**Calculated band gaps of crystals of space group P3m1 that contain sulfur**

HSE06 calculations in PySCF 2.15.1 give the band gaps of the 9 crystals of space group P3m1 that contain sulfur listed here. The structures were relaxed beforehand with r2SCAN. The mean atomic mass is not a calculated result but follows from the formula.

| crystal | band gap (eV) | mean atomic mass (u) |
|---|---|---|
| BaTiS3 | 1.472 | 56 |
| Cd2HgS3 | 1.053 | 87 |
| Zn2Hg2SeS3 | 0.885 | 88 |
| Cd3HgSe2S2 | 0.882 | 95 |
| Pb2SeS | 0.690 | 131 |
| ZnHg2S3 | 0.678 | 94 |
| Cd2Hg2SeS3 | 0.644 | 100 |
| ZnHgTeS | 0.000 | 106 |
| Hg2SeS | 0.000 | 128 |

Crystals with a higher mean atomic mass mostly have a smaller band gap. Against this tendency, Pb2SeS has a higher mean atomic mass than Cd2Hg2SeS3 (131 u against 100 u) and yet a larger band gap (0.690 eV against 0.644 eV).